**Results for zinc vacancies: defect formation energy, maximum shift of a host atom and outward shift of the neighbours**

Here are the defect formation energy, maximum shift of a host atom and outward shift of the neighbours of 11 zinc vacancies. None of these values is taken from experiment: each comes from my own r2SCAN calculation in VASP 6.6.1.

```
crystal  crystal structure                                      defect  defect formation energy (eV)  max. shift of a host atom (Å)  mean outward shift of neighbours (Å)
CaZnF4              I4_1/a                Zn vacancy, cell of 23 atoms                          9.23                           0.83                                   0.4
ZnSnO3                 R32                Zn vacancy, cell of 39 atoms                          6.37                           0.23                                   0.1
Mg2ZnO3              P-3m1                Zn vacancy, cell of 23 atoms                          5.98                           0.10                                   0.1
MgZnO2              P4/mmm                Zn vacancy, cell of 31 atoms                          4.31                           0.14                                   0.1
MgZnTe2                R3m  Zn vacancy (site 1 of 2), cell of 31 atoms                          2.89                           0.14                                   0.0
ZnGeN2                R-3m                Zn vacancy, cell of 27 atoms                          2.61                           0.09                                   0.1
ZnS               wurtzite                Zn vacancy, cell of 35 atoms                          2.58                           0.07                                   0.0
ZnSnAs2                R3m                Zn vacancy, cell of 27 atoms                          2.47                           0.18                                  -0.2
K4ZnAsP                R3m                Zn vacancy, cell of 27 atoms                          1.93                           1.67                                  -1.0
BaZnAsF             P4/nmm                Zn vacancy, cell of 31 atoms                          1.92                           0.10                                   0.0
Zn5Cd                P-6m2  Zn vacancy (site 3 of 3), cell of 23 atoms                          0.22                           0.13                                  -0.1
```

In most cases, the crystal with the larger outward shift of the neighbours also has the higher defect formation energy. The tendency does not hold for the Zn vacancy in BaZnAsF and the Zn vacancy in ZnSnAs2: although the outward shift of the neighbours of the Zn vacancy in BaZnAsF (0.0 Å) is larger than that of the Zn vacancy in ZnSnAs2 (-0.2 Å), the defect formation energy of the Zn vacancy in BaZnAsF (1.92 eV) is lower than that of the Zn vacancy in ZnSnAs2 (2.47 eV). For these neutral defects, the energies assume that atoms are exchanged with the pure elements.